The table lists change in volume per atom and distance to the site's neighbours for 14 point defects in crystals that contain aluminium. All values were obtained from PET-OMat-S calculations in UPET 0.3.1.

\begin{tabular}{lrrrr}
\hline
crystal & crystal structure & defect & change in volume (\%) & mean distance to neighbours (Å) \\
\hline
ZrHf2Al & Pmm2 & 25\% Ti & 0.3 & 3.102 \\
Al4Sb3As & I-42m & 25\% Pb & 9.8 & 2.983 \\
ZnAl2 & P-3m1 & 5.56\% Ga, −3\% biaxial strain in the (0001) plane & 0.3 & 2.834 \\
Al10WMo & P312 & Ge-doped, cell of 48 atoms & 0.1 & 2.803 \\
NbAl3 & I4/mmm & 11.1\% Mn & -1.0 & 2.790 \\
InAlSb2 & R3m & 25\% Cd, −1\% biaxial strain in the (0001) plane & 1.2 & 2.775 \\
Al2GaSb3 & P3m1 & 25\% Zn & -0.7 & 2.686 \\
AlIn2As3 & P3m1 & Ge-doped, cell of 48 atoms & 0.1 & 2.618 \\
Al2FeIr & Heusler & 6.25\% Zn & 0.3 & 2.563 \\
Al2CS & R3m & P-doped, −2\% biaxial strain in the (0001) plane, cell of 28 atoms & 1.3 & 2.291 \\
Al2GaN3 & P3m1 & As-doped, cell of 24 atoms & 7.6 & 2.243 \\
AlN & rock salt & 12.5\% Er & 9.7 & 2.213 \\
Al5GaN6 & P3m1 & Mg-doped, cell of 48 atoms & 0.9 & 2.020 \\
AlGa4InN6 & P3m1 & 25\% Fe & -0.8 & 1.966 \\
\hline
\end{tabular}

With 9.8 %, the change in volume per atom of Al4Sb3As with 25% Pb is the largest in the set. At the other end, NbAl3 with 11.1% Mn has -1.0 %. No clear relation between distance to the site's neighbours and change in volume per atom is apparent in this table.